This table gives computed band gaps for 16 crystals of two elements. The calculations used vdW-DF-cx as implemented in SIESTA. We list the mean atomic mass for reference. It derives from the formula, not from the calculations.

| crystal | structure | band gap (eV) | mean atomic mass (u) |
|---|---|---|---|
| LaSb | rock salt | 0.00 | 130.34 |
| LaP | rock salt | 0.00 | 84.94 |
| BiO | R3m | 0.00 | 112.49 |
| Cu2O | Pn-3m | 0.49 | 47.70 |
| PbS | Cmcm | 1.15 | 119.63 |
| CdS | wurtzite | 1.29 | 72.23 |
| BaS | rock salt | 2.10 | 84.70 |
| K2Se | antifluorite | 2.25 | 52.39 |
| CsH | rock salt | 2.59 | 66.96 |
| KI | rock salt | 4.14 | 83.00 |
| RbCl | rock salt | 5.19 | 60.46 |
| SrCl2 | fluorite | 5.46 | 52.84 |
| KF | rock salt | 6.37 | 29.05 |
| LiCl | rock salt | 6.58 | 21.20 |
| CaF2 | fluorite | 7.37 | 26.02 |
| CO2 | I-42d | 7.59 | 14.67 |

The mean band gap is 5.74 eV over the 3 crystals that contain chlorine. It is 2.72 eV over the remaining crystals. Crystals with a larger band gap tend to have a lower mean atomic mass. The trend is not strict. Compare KI with Cu2O. The band gap is larger for KI (4.14 eV against 0.49 eV). The mean atomic mass is higher for KI (83.00 u against 47.70 u).